Table of Debye temperature, longitudinal speed of sound and formation energy for crystals that contain gallium

The table lists the Debye temperature, longitudinal speed of sound and formation energy of 13 crystals that contain gallium, calculated with PET-OMAD-S in UPET. Values of the mean atomic mass were obtained from the formula, not from the calculations.

| crystal | structure | mean atomic mass (u) | elastic Debye temperature (K) | longitudinal speed of sound (km/s) | formation energy (eV/atom) |
|---|---|---|---|---|---|
| YSc2GaN4 | I4/mmm | 38 | 682 | 7.986 | -1.4504 |
| Al2GaPN2 | Cm | 30 | 635 | 7.978 | -0.7804 |
| Y6ScGaN8 | P2/m | 48 | 572 | 7.119 | -1.6330 |
| Ga2In5N7 | R3m | 58 | 400 | 5.666 | -0.1216 |
| Sc3GaSi | Pm-3m | 47 | 398 | 5.868 | -0.1939 |
| AlGa3Ir4 | Im-3m | 126 | 320 | 4.645 | -0.5276 |
| Hf2AlGa | Cmmm | 113 | 314 | 4.439 | -0.4185 |
| Al4GaIn2As7 | Imm2 | 67 | 302 | 4.779 | -0.3366 |
| GaIn2AsP2 | I-4m2 | 73 | 287 | 4.629 | -0.2362 |
| Ga3Sb2As | I-4m2 | 88 | 259 | 4.106 | -0.1675 |
| AlGa3Sb4 | P-43m | 90 | 246 | 4.014 | -0.1203 |
| Ga3InSb4 | P-43m | 101 | 225 | 3.794 | -0.1012 |
| Ga2CdSnSb4 | Cm | 107 | 201 | 3.501 | -0.0389 |

- With -0.0389 eV/atom, the formation energy of Ga2CdSnSb4 is the highest in the set. With -1.6330 eV/atom, that of Y6ScGaN8 is the lowest.
- The Debye temperature tends to decrease as the formation energy increases: crystals whose formation energy is higher mostly have a lower Debye temperature.
- An exception is Ga2In5N7: its formation energy is higher than that of Al4GaIn2As7 (-0.1216 eV/atom against -0.3366 eV/atom), yet its Debye temperature is higher (400 K against 302 K).
- The mean formation energy is -1.0924 eV/atom over the 3 entries that contain scandium and -0.2849 eV/atom over all other entries.